## The volume per atom and maximum zone-centre phonon frequency without LO shift of crystals of the CsCl type

Listed below are the volume per atom and maximum zone-centre phonon frequency without LO shift of 8 crystals of the CsCl type, as calculated in VASP 6.6.1 with r2SCAN.

| crystal | volume per atom (Å³) | max. phonon at Γ, no LO shift (cm⁻¹) |
|---|---|---|
| MgRh | 14.73 | 285.7 |
| ThSb | 28.87 | 110.7 |
| AlPd | 14.21 | 239.2 |
| YMg | 27.69 | 229.8 |
| HfOs | 17.00 | 154.2 |
| AlCu | 12.92 | 264.5 |
| CsBr | 40.46 | 70.7 |
| InPt | 17.76 | 125.7 |

Crystals with a higher maximum zone-centre phonon frequency without LO shift tend to have a smaller volume per atom, although the relation is not strict. Compared with AlPd, MgRh has the higher maximum zone-centre phonon frequency without LO shift (285.7 cm⁻¹ against 239.2 cm⁻¹) and nevertheless the larger volume per atom (14.73 Å³ against 14.21 Å³), contrary to the tendency.